Listed here are 9 films with (001) faces together with their mean nearest-neighbour distance and density of states near the Fermi level, which were computed with PBE using VASP.

| crystal | crystal structure | film | mean nearest-neighbour distance (Å) | DOS within 0.2 eV of the Fermi level (states/eV per atom) |
|---|---|---|---|---|
| TaB(001) | rock salt | 18.4 Å | 2.27 | 0.186 |
| ZrC(001) | rock salt | 7.1 Å | 2.30 | 0.188 |
| TiSi2(001) | Cmcm | 8.9 Å | 2.48 | 0.363 |
| ZrNi(001) | Cmcm | 4.0 Å | 2.50 | 1.101 |
| Cu(001) | fcc | 7.3 Å | 2.54 | 0.314 |
| ZrSi(001) | Cmcm | 9.4 Å | 2.57 | 0.327 |
| IrW(001) | Pmma | 4.9 Å | 2.68 | 0.962 |
| Pd(001) | fcc | 13.8 Å | 2.77 | 2.252 |
| LaSe(001) | rock salt | 9.2 Å | 2.96 | 0.454 |

In general, a higher density of states near the Fermi level goes along with a larger mean nearest-neighbour distance in this set. The tendency does not hold for every pair. TiSi2(001) has the higher density of states near the Fermi level (0.363 states/eV per atom against 0.314 states/eV per atom for Cu(001)), yet its mean nearest-neighbour distance of 2.48 Å is smaller than that of Cu(001), at 2.54 Å. Of all the crystals in the table, Pd(001) shows the highest density of states near the Fermi level (2.252 states/eV per atom) and TaB(001) the lowest (0.186 states/eV per atom).